# Young's modulus, volume per atom, maximum zone-centre phonon frequency without LO shift and elastic constant C33 for a set of crystals that contain bromine: calculated values

The following table contains 9 crystals that contain bromine. For each, the Young's modulus, volume per atom, maximum zone-centre phonon frequency without LO shift and elastic constant C33 were computed with PET-OMat-S+D3(BJ) in UPET.

| crystal | Young's modulus (GPa) | volume per atom (Å³) | max. phonon at Γ, no LO shift (cm⁻¹) | C33 (GPa) |
|---|---|---|---|---|
| TiBrCl (P4/nmm) | 89.78 | 21.74 | 231 | 151.3 |
| KLaBrN (R3m) | 54.15 | 24.91 | 376 | 69.6 |
| Cs2SnPbBr6 (P4/m) | 20.56 | 39.48 | 151 | 48.9 |
| TiPBr (P3m1) | 57.32 | 20.80 | 378 | 47.7 |
| Zn2PBr (R3m) | 37.10 | 23.32 | 352 | 41.8 |
| Mg2PBr (R3m) | 28.99 | 26.43 | 414 | 39.6 |
| Mg2AsBr (R3m) | 26.89 | 27.90 | 340 | 33.0 |
| Zn2BrCl3 (P3m1) | 30.51 | 22.24 | 268 | 27.8 |
| SnPbBr6 (R3) | 14.91 | 34.07 | 196 | 19.2 |

Of the crystals in the table, TiBrCl has the highest elastic constant C33 at 151.3 GPa, and SnPbBr6 the lowest at 19.2 GPa. As a rule, the crystals whose Young's modulus is higher are also those whose elastic constant C33 is higher. The tendency is not without exceptions. One departure from the trend concerns Zn2BrCl3 and Cs2SnPbBr6. With a Young's modulus of 30.51 GPa, Zn2BrCl3 lies above Cs2SnPbBr6 at 20.56 GPa, but its elastic constant C33, 27.8 GPa, is lower than that of Cs2SnPbBr6, 48.9 GPa.